## Calculated minimum direct gap and ionisation energy of films with (10-10) faces

For each of 7 films with (10-10) faces, the table shows the minimum direct gap and ionisation energy. These figures were computed with HSE06, using the unnamed plane-wave code. The crystal structures were relaxed beforehand with r2SCAN.

\begin{tabular}{lrrrr}
\hline
crystal & crystal structure & film & minimum direct gap (eV) & ionisation energy (eV) \\
\hline
AlP(10-10) & wurtzite & 10.0 Å & 2.7 & 6.18 \\
Ge(10-10) & P6\_3/mmc & 10.4 Å, H-capped & 1.4 & 4.67 \\
CdCN2(10-10) & R-3m & 6.1 Å & 1.6 & 5.89 \\
ThNa2F6(10-10) & P-62m & 10.4 Å & 8.7 & 9.44 \\
Sc2InN3(10-10) & P-3m1 & 8.4 Å & 0.9 & 4.01 \\
In6SbAs2P3(10-10) & P31m & 13.0 Å & 1.5 & 5.30 \\
GaIn5N6(10-10) & P31m & 15.6 Å & 1.2 & 5.68 \\
\hline
\end{tabular}

Among these crystals, ThNa2F6(10-10) has the largest minimum direct gap (8.7 eV) and Sc2InN3(10-10) the smallest minimum direct gap (0.9 eV). In most pairs of crystals, the one with the larger minimum direct gap also has the higher ionisation energy. Not every crystal fits. Ge(10-10) has the larger minimum direct gap (1.4 eV, against 1.2 eV for GaIn5N6(10-10)) but the lower ionisation energy (4.67 eV, against 5.68 eV).